### Distance to the site's neighbours and substitution energy for a set of bismuth-doped crystals

For 12 bismuth-doped crystals, the table gives the distance to the site's neighbours and substitution energy as calculated with PBE. The calculations were run in VASP.

<table>
<tr><th>crystal</th><th>crystal structure</th><th>defect</th><th>mean distance to neighbours (Å)</th><th>substitution energy (eV)</th></tr>
<tr><td>GeSb4Te4</td><td>P-3m1</td><td>Bi-doped, cell of 36 atoms</td><td>3.165</td><td>-0.2</td></tr>
<tr><td>SnSe2</td><td>I4_1/amd</td><td>Bi-doped, cell of 24 atoms</td><td>2.907</td><td>0.7</td></tr>
<tr><td>Re3MoTe4S4</td><td>R3m</td><td>Bi-doped, cell of 24 atoms</td><td>2.899</td><td>0.7</td></tr>
<tr><td>Si3GePb3C5</td><td>P3m1</td><td>Bi-doped, cell of 36 atoms</td><td>2.308</td><td>0.7</td></tr>
<tr><td>Pb3TeSeS</td><td>P3m1</td><td>Bi-doped, cell of 24 atoms</td><td>3.216</td><td>1.7</td></tr>
<tr><td>ZnSnAs2</td><td>P-4m2</td><td>Bi-doped, cell of 32 atoms</td><td>2.859</td><td>1.8</td></tr>
<tr><td>Mn2As</td><td>P4/nmm</td><td>Bi-doped, cell of 24 atoms</td><td>2.743</td><td>2.1</td></tr>
<tr><td>CoNi3Si8</td><td>Pm-3m</td><td>Bi-doped, cell of 24 atoms</td><td>2.526</td><td>3.1</td></tr>
<tr><td>ZnSiN2</td><td>P3m1</td><td>Bi-doped, +1.2% biaxial strain in the (0001) plane, cell of 36 atoms</td><td>2.159</td><td>4.1</td></tr>
<tr><td>SrTi2PbO6</td><td>P4mm</td><td>Bi-doped, cell of 40 atoms</td><td>2.838</td><td>4.9</td></tr>
<tr><td>MgF2</td><td>Imma</td><td>Bi-doped, cell of 24 atoms</td><td>2.420</td><td>5.9</td></tr>
<tr><td>SiC</td><td>wurtzite</td><td>Bi-doped, cell of 36 atoms</td><td>2.238</td><td>6.3</td></tr>
</table>

Bi-doped SiC has the highest substitution energy in the table, 6.3 eV, and Bi-doped GeSb4Te4 the lowest, -0.2 eV. Looking down the columns, the crystals with the larger distance to the site's neighbours usually have the lower substitution energy.

This does not hold for Bi-doped SrTi2PbO6 and Bi-doped Si3GePb3C5. Although Bi-doped SrTi2PbO6 has a larger distance to the site's neighbours, 2.838 Å against 2.308 Å, its substitution energy of 4.9 eV is higher than the 0.7 eV of Bi-doped Si3GePb3C5. Bi-doped Pb3TeSeS and Bi-doped SnSe2 go against the tendency as well: Bi-doped Pb3TeSeS has the larger distance to the site's neighbours (3.216 Å against 2.907 Å), yet its substitution energy of 1.7 eV is higher than the 0.7 eV of Bi-doped SnSe2.

The energies refer to neutral defects, with the pure elements as the source and sink for atoms.